The table below lists the distance to the site's neighbours and change in volume per atom of 17 point defects in crystals that contain niobium. All values were calculated with MACE-MPA-0 in MACE.

| crystal | crystal structure | defect | mean distance to neighbours (Å) | change in volume (%) |
|---|---|---|---|---|
| LiNbMnO4 | P4_322 | F-doped, cell of 28 atoms | 2.0793 | 1.46 |
| Hf2Nb3WN6 | P3m1 | V-doped, cell of 48 atoms | 2.1656 | -0.52 |
| TiNb3N4 | Imm2 | 12.5% C | 2.2156 | 0.74 |
| Nb4C3N | P-6m2 | 12.5% W | 2.2302 | -1.91 |
| TaNbN2 | Pmm2 | 6.25% C | 2.2339 | 0.37 |
| ZrHfNbN3 | Imm2 | C-doped, cell of 30 atoms | 2.2369 | 0.32 |
| TaNb4N5 | Cm | 6.67% O | 2.2698 | 0.23 |
| ZrTaNb2N4 | P3m1 | Sb-doped, −2.4% biaxial strain in the (0001) plane, cell of 32 atoms | 2.2794 | 1.57 |
| NbSnS2 | P6_3/mmc | P-doped, cell of 32 atoms | 2.5032 | -0.11 |
| NbS | WC type | 25% Ta | 2.5124 | 0.04 |
| NbWSiC | Pmm2 | As-doped, cell of 32 atoms | 2.7815 | 0.37 |
| Nb | bcc | Ru-doped, cell of 32 atoms | 2.8070 | -1.13 |
| TiTa3NbC5 | R3m | 16.7% Pb | 2.8530 | 7.67 |
| ScNbCo2Sb2 | R3m | Lu-doped, cell of 24 atoms | 2.8929 | 0.94 |
| Nb3Ge | Pm-3n | Ga-doped, cell of 32 atoms | 2.8970 | 0.21 |
| Nb3Ga | Pm-3n | 12.5% Cd | 2.9676 | 1.18 |
| Nb4Al3 | P6/mmm | Cr-doped, cell of 28 atoms | 3.0582 | -0.86 |

The distance to the site's neighbours ranges from 2.0793 Å for F-doped LiNbMnO4 to 3.0582 Å for Cr-doped Nb4Al3. The change in volume per atom does not follow the distance to the site's neighbours in any evident way. Among the 7 entries that contain nitrogen, the mean distance to the site's neighbours is 2.2331 Å. Among the other entries, it is 2.7352 Å.